This section treats 10 films that contain oxygen. The table gives their band gap and electron affinity, each computed with r2SCAN in the unnamed plane-wave code.

| crystal | crystal structure | film | band gap (eV) | electron affinity (eV) |
|---|---|---|---|---|
| LaInCu2O4(010) | C2/m | 7.3 Å | 1.7 | 2.495 |
| MgSiO3(110) | Cmcm | 10.3 Å | 4.1 | 2.151 |
| MgTiO3(11-20) | R3c | 7.6 Å | 3.5 | 3.808 |
| MgNiO3(0001) | R-3 | 9.0 Å | 1.7 | 6.328 |
| HfO2(001) | rutile | 8.0 Å | 3.8 | 1.672 |
| MgZn3O4(010) | Cm | 8.1 Å | 2.2 | 3.788 |
| MgZnO2(110) | P4/mmm | 12.7 Å | 1.9 | 2.676 |
| LaClO(100) | P4/nmm | 10.3 Å | 4.5 | 1.249 |
| BaNiO3(11-20) | P6_3mc | 11.2 Å | 1.1 | 3.921 |
| Sr2ScBiO6(11-20) | R-3 | 5.8 Å | 1.8 | 3.884 |

MgNiO3(0001) shows the largest electron affinity in the table (6.328 eV), while LaClO(100) shows the smallest (1.249 eV). The electron affinity and the band gap largely run against each other: where the electron affinity is larger, the band gap is usually smaller. One exception concerns MgTiO3(11-20) and LaInCu2O4(010): MgTiO3(11-20) has the larger electron affinity, 3.808 eV compared with 2.495 eV, but its band gap, 3.5 eV, is larger than the 1.7 eV of LaInCu2O4(010). The electron affinity hardly separates MgTiO3(11-20) from Sr2ScBiO6(11-20) (3.808 eV against 3.884 eV), but the band gap does: 3.5 eV for MgTiO3(11-20), 1.8 eV for Sr2ScBiO6(11-20).